Take 11 crystals of three elements. Their Fermi velocity and density of states near the Fermi level were worked out with LDA in FLEUR MaX-R8.1, and that is what the table shows. The starting point is a set of structures relaxed with PBEsol, a different method from the one behind these results. The mean atomic mass is just the formula worked out, not something the calculations produce.

| crystal | structure | mean Fermi velocity (×10⁵ m/s) | mean atomic mass (u) | DOS within 0.2 eV of the Fermi level (states/eV per atom) |
|---|---|---|---|---|
| SiGeSn2 | C222 | 10.983 | 84.5 | 0.4 |
| Hf2CN | P4/mmm | 8.870 | 95.7 | 0.2 |
| KGaHg2 | F-43m | 8.646 | 127.5 | 0.4 |
| HgCdTe2 | P4/mmm | 7.179 | 142.1 | 0.5 |
| Al2CuIr | P3m1 | 6.483 | 77.4 | 0.4 |
| SiPbBi2 | R3m | 5.688 | 163.3 | 0.4 |
| Nb2SiC | R-3m | 4.905 | 56.5 | 0.7 |
| AlNiCu2 | R-3m | 4.416 | 53.2 | 0.6 |
| WSiC2 | R3m | 3.427 | 59.0 | 0.4 |
| NiCuRu | P3m1 | 3.103 | 74.4 | 1.1 |
| NbVN2 | P3m1 | 2.745 | 43.0 | 0.5 |

Of all the crystals here, the Fermi velocity is highest for SiGeSn2 (10.983 ×10⁵ m/s) and lowest for NbVN2 (2.745 ×10⁵ m/s). Looking across the table, a higher Fermi velocity tends to come with a higher mean atomic mass. The tendency does not hold for every pair. SiGeSn2 has the higher Fermi velocity (10.983 ×10⁵ m/s against 5.688 ×10⁵ m/s for SiPbBi2), yet its mean atomic mass of 84.5 u is lower than that of SiPbBi2, at 163.3 u.